Shear modulus and elastic constant C33 of crystals that contain scandium, calculated values

For this sheet I ran CHGNet 0.3.0 calculations in the chgnet package on 18 crystals that contain scandium. The table gives the resulting shear modulus and elastic constant C33.

| crystal | structure | shear modulus (GPa) | C33 (GPa) |
|---|---|---|---|
| CsScMo2O8 | P-3m1 | 11 | 15 |
| Cs3ScV2O8 | P-3m1 | 16 | 38 |
| CsK2ScV2O8 | P-3m1 | 23 | 52 |
| ScIn3N4 | R3m | 24 | 149 |
| LaScRuBiO6 | R3 | 28 | 100 |
| KScSn2O6 | P4/mmm | 34 | 312 |
| Sc2FeRuO6 | R3 | 34 | 148 |
| Sc2TiBiO6 | R3 | 34 | 149 |
| ScMn2BiO6 | R3 | 37 | 129 |
| ScFeBi2O6 | R3 | 38 | 104 |
| ScFe2BiO6 | R3 | 40 | 130 |
| LaScFeBiO6 | R3 | 45 | 100 |
| ScFe3O6 | R3 | 51 | 184 |
| ScInO3 | R3c | 54 | 177 |
| LaScAlBiO6 | R3 | 57 | 210 |
| La2ScFeO6 | P4/mmm | 67 | 288 |
| Sr2ScVO6 | I4/m | 68 | 243 |
| La2ScAlO6 | P4/mmm | 74 | 287 |

In most cases, the crystal with the higher elastic constant C33 also has the higher shear modulus. Not every pair follows this. For ScIn3N4 the elastic constant C33 is 149 GPa and for LaScFeBiO6 it is 100 GPa, so ScIn3N4 has the higher elastic constant C33, yet the shear modulus of ScIn3N4, 24 GPa, is lower than that of LaScFeBiO6, 45 GPa.

The same happens for KScSn2O6 and ScInO3. Of the two, KScSn2O6 has the higher elastic constant C33 (312 GPa, compared with 177 GPa for ScInO3), and still its shear modulus, 34 GPa, is lower than the 54 GPa I get for ScInO3. Among these crystals, the elastic constant C33 of KScSn2O6 is highest, at 312 GPa, while that of CsScMo2O8 is lowest, at 15 GPa.